Computed maximum gap near the Fermi level and maximum atomic spin moment for point defects in crystals that contain aluminium

This table lists 6 point defects in crystals that contain aluminium with their maximum gap near the Fermi level and maximum atomic spin moment. All values were calculated with SCAN in VASP 6.6.1. These calculations start from structures that had already been relaxed with PBEsol.

| crystal | crystal structure | defect | max. gap near the Fermi level (eV) | max. spin moment of an atom (μB) |
|---|---|---|---|---|
| Li2AlFeO4 | Pmn2_1 | N-doped, cell of 32 atoms | 1.313 | 4.04 |
| Al2O3 | C2/m | Al vacancy (6-fold site), cell of 29 atoms | 5.069 | 0.55 |
| MgAlInO4 | Imma | Zn-doped, cell of 28 atoms | 2.843 | 0.13 |
| AlGaIn2O6 | P-6m2 | In vacancy, cell of 29 atoms | 2.488 | 0.32 |
| Al2GaInO6 | R3 | Ga vacancy, cell of 39 atoms | 3.106 | 0.48 |
| Al2GaN3 | Cmc2_1 | C-doped, cell of 36 atoms | 2.887 | 0.32 |

Sorting the entries by maximum atomic spin moment does not put them in any recognisable order of maximum gap near the Fermi level. The largest maximum gap near the Fermi level in the table belongs to the Al vacancy in Al2O3, at 5.069 eV, and the smallest to N-doped Li2AlFeO4, at 1.313 eV.